Poisson's ratio, bulk modulus, density and lattice parameter a of crystals with the cubic perovskite structure

For 12 crystals with the cubic perovskite structure, Poisson's ratio, bulk modulus, density and lattice parameter a were calculated with SevenNet-0, using SevenNet 0.13.0. The table gives the results.

```
crystal	Poisson's ratio	bulk modulus (GPa)	density (g/cm³)	a (Å)
CsTlI3	0.390	11	4.828	6.2737
SrTiO3	0.252	167	4.966	3.9440
SrZrO3	0.270	158	5.093	4.1976
CaRuO3	0.390	173	5.160	3.9336
YAlO3	0.261	197	5.301	3.7165
CsNiF3	0.314	76	5.405	4.2427
CsNbSe3	0.328	57	5.424	5.2129
TaZnO3	0.366	193	7.648	3.9980
HfSnO3	0.309	171	8.056	4.1438
BaTaO3	0.300	169	8.580	4.1386
TaCdO3	0.376	173	8.734	4.0186
TaHgO3	0.343	175	10.930	4.0260
```

Down the group the Poisson's ratio shows no consistent rise or fall: TaZnO3 0.366, TaCdO3 0.376, TaHgO3 0.343. In this table, lattice parameter a and Poisson's ratio show no clear relation. Compare SrTiO3 (lattice parameter a 3.9440 Å, Poisson's ratio 0.252) with CaRuO3 (lattice parameter a 3.9336 Å, Poisson's ratio 0.390). Close in the first, clearly apart in the second.